For 6 films that contain titanium, the table gives the work function and density of states near the Fermi level as calculated with BLYP in Quantum ESPRESSO. All structures here are relaxed beforehand with PBE.

```json
[
  {"crystal": "TiAl3(100)", "crystal structure": "I4/mmm", "film": "11.5 Å", "work function (eV)": 4.0, "DOS within 0.2 eV of the Fermi level (states/eV per atom)": 0.66},
  {"crystal": "TiSi(001)", "crystal structure": "Pnma", "film": "10.0 Å", "work function (eV)": 3.8, "DOS within 0.2 eV of the Fermi level (states/eV per atom)": 0.89},
  {"crystal": "Ti2Ta3C5(001)", "crystal structure": "–", "film": "11 Å, Ti at the surface", "work function (eV)": 3.7, "DOS within 0.2 eV of the Fermi level (states/eV per atom)": 0.41},
  {"crystal": "TiTa2C3(010)", "crystal structure": "Immm", "film": "8.9 Å", "work function (eV)": 3.4, "DOS within 0.2 eV of the Fermi level (states/eV per atom)": 0.26},
  {"crystal": "TiAl(11-20)", "crystal structure": "WC type", "film": "10.1 Å", "work function (eV)": 3.1, "DOS within 0.2 eV of the Fermi level (states/eV per atom)": 0.89},
  {"crystal": "TiN(110)", "crystal structure": "rock salt", "film": "9.0 Å", "work function (eV)": 2.9, "DOS within 0.2 eV of the Fermi level (states/eV per atom)": 0.43}
]
```

Here the density of states near the Fermi level gives no clear guide to the work function.